The table below holds the density and lattice parameter a of 8 crystals of space group R32 that contain lead, obtained from PET-OMAD-S calculations performed in UPET. The mean atomic mass requires no calculation, as the formula determines it.

\begin{tabular}{lrrr}
\hline
crystal & density (g/cm³) & mean atomic mass (u) & a (Å) \\
\hline
Sc2PbB2O7 & 3.6 & 35.89 & 5.17 \\
Sc2ZrPbO6 & 6.4 & 48.43 & 5.64 \\
BaAl2PbO6 & 7.3 & 49.45 & 5.39 \\
HfAl2PbO6 & 8.5 & 53.56 & 5.29 \\
Mg5Pb & 3.9 & 54.79 & 5.54 \\
SnPbBi2O6 & 8.4 & 83.99 & 6.09 \\
HgPbO3 & 10.4 & 91.16 & 5.82 \\
Ta3Nb3Pb2 & 13.7 & 154.50 & 7.50 \\
\hline
\end{tabular}

A larger lattice parameter a mostly goes with a higher mean atomic mass. The trend does not hold for Sc2ZrPbO6 and HfAl2PbO6. Although the lattice parameter a of Sc2ZrPbO6 is larger (5.64 Å versus 5.29 Å), its mean atomic mass, 48.43 u, is lower than that of HfAl2PbO6, 53.56 u.